For this table we took 6 films that contain tin and ran rev-vdW-DF2 calculations in VASP to get their ionisation energy and band gap. The structures we used had already been relaxed with r2SCAN, a different method from the one used here.

```
crystal,crystal structure,film,ionisation energy (eV),band gap (eV)
SnSiO4(010),Cmmm,12.9 Å,7.475,1.6
GeSnO4(010),Cmmm,10.0 Å,7.362,1.0
Si3Sn(100),C2/m,"9.9 Å, H-capped",4.862,1.0
Si2Ge3Sn(11-20),P3m1,"8.1 Å, H-capped",4.673,1.1
Si3GeSn2(11-20),P3m1,"8.2 Å, H-capped",4.665,1.0
SrSnS2(010),P2_1/c,17.5 Å,4.132,1.6
```

Between band gap and ionisation energy we found no clear relation in this table. For ionisation energy, the range ran from 4.132 eV for SrSnS2(010) up to 7.475 eV for SnSiO4(010).